## Table of mean nearest-neighbour distance, estimated Vickers hardness, longitudinal speed of sound and transverse speed of sound for crystals of four elements

This log entry collects the mean nearest-neighbour distance, estimated Vickers hardness, longitudinal speed of sound and transverse speed of sound of 11 crystals of four elements, calculated at the PBEsol level in the unnamed plane-wave code.

```
crystal             mean nearest-neighbour distance (Å)  estimated Vickers hardness (GPa)  longitudinal speed of sound (km/s)  transverse speed of sound (km/s)
Ga3In3SbAs5 (Cm)                                 2.5121                              4.59                               4.227                               2.3
AlGa2In3P6 (C222)                                2.4175                              5.97                               5.488                               3.0
AlGa3PN3 (P3m1)                                  1.9805                             11.95                               7.148                               4.0
AlGaSbAs (P3m1)                                  2.5243                              4.94                               4.666                               2.6
AlGa2In3N6 (P3m1)                                1.9919                             10.68                               6.359                               3.4
GaIn4As2P3 (Imm2)                                2.5257                              4.87                               4.607                               2.5
AlGa2In3As6 (P3m1)                               2.5075                              4.65                               4.417                               2.4
Al2Ga3BN6 (P3m1)                                 1.7819                             19.31                               8.805                               5.1
Al2Ga4Sb3P3 (P3m1)                               2.4545                              5.41                               4.961                               2.8
Al2InSbAs2 (P3m1)                                2.5441                              4.28                               4.546                               2.5
AlGaInSb3 (P3m1)                                 2.6812                              3.85                               3.985                               2.2
```

On the whole, estimated Vickers hardness and longitudinal speed of sound rise together. Where the estimated Vickers hardness is higher, the longitudinal speed of sound is mostly higher too. Not every pair follows the tendency. The estimated Vickers hardness of Ga3In3SbAs5 is higher than that of Al2InSbAs2 (4.59 GPa versus 4.28 GPa), while its longitudinal speed of sound of 4.227 km/s is lower than the 4.546 km/s of Al2InSbAs2. At the top of the range sits Al2Ga3BN6, with an estimated Vickers hardness of 19.31 GPa. AlGaInSb3 is at the bottom with 3.85 GPa. Those that contain nitrogen, 3 in number, average an estimated Vickers hardness of 13.98 GPa. For the other crystals the mean is 4.82 GPa.